### Density and maximum atomic spin moment of crystals that contain manganese

Listed here are 8 crystals that contain manganese together with their density and maximum atomic spin moment, each obtained from a PBEsol calculation in VASP 6.6.1.

```
crystal,structure,density (g/cm³),max. spin moment of an atom (μB)
MnCr2P3,P-3m1,5.9,1.328
MnFeMo4B4,P4/m,8.7,1.812
KMnCu3S4,P-43m,3.8,2.623
MnCo2Ni5,Cmmm,9.2,2.859
ZrMnAu,C2/m,11.1,3.083
MnFeH2O4,Pmc2_1,4.6,3.480
SrMnAuAs2,I-4m2,7.8,3.673
MnFe4CoO8,F-43m,5.9,3.975
```

The maximum atomic spin moment does not follow the density in any clear way here. ZrMnAu shows the highest density in the table (11.1 g/cm³), while the lowest belongs to KMnCu3S4 (3.8 g/cm³).